Using GPAW with PBE, we calculated the formation energy and minimum direct gap of 11 crystals that contain oxygen. The table summarises these values. We should keep in mind that the mean atomic mass comes from the formula alone, not from the calculations.

| crystal | formation energy (eV/atom) | mean atomic mass (u) | minimum direct gap (eV) |
|---|---|---|---|
| Zn3CdO4 (Pm) | −1.2915 | 47 | 0.319 |
| MgCd3O4 (Cm) | −1.3851 | 53 | 0.342 |
| TiGe3O8 (Cmmm) | −1.4461 | 33 | 0.306 |
| MgZn4CdO6 (Cm) | −1.5451 | 41 | 0.806 |
| WMoO6 (P4/n) | −2.0344 | 47 | 0.511 |
| Si3CO8 (P3m1) | −2.0837 | 19 | 5.007 |
| Zr2SnPb3O9 (Amm2) | −2.1179 | 71 | 2.866 |
| Sc2ZrPbO6 (P4/mmm) | −2.4829 | 48 | 1.177 |
| Sr2ZrSnO6 (Pmm2) | −2.7256 | 48 | 2.763 |
| ZrTiO4 (Pmc2_1) | −3.1596 | 34 | 3.005 |
| Lu2O3 (C2/m) | −3.4491 | 80 | 3.882 |

The largest minimum direct gap in the table belongs to Si3CO8 (5.007 eV). The smallest minimum direct gap belongs to TiGe3O8 (0.306 eV). There is a general tendency for the formation energy to be lower in crystals whose minimum direct gap is larger. An exception appears with Si3CO8 and Sr2ZrSnO6. The formation energy of Si3CO8 is higher (−2.0837 eV/atom, against −2.7256 eV/atom for Sr2ZrSnO6), even though Si3CO8 has the larger minimum direct gap (5.007 eV, against 2.763 eV).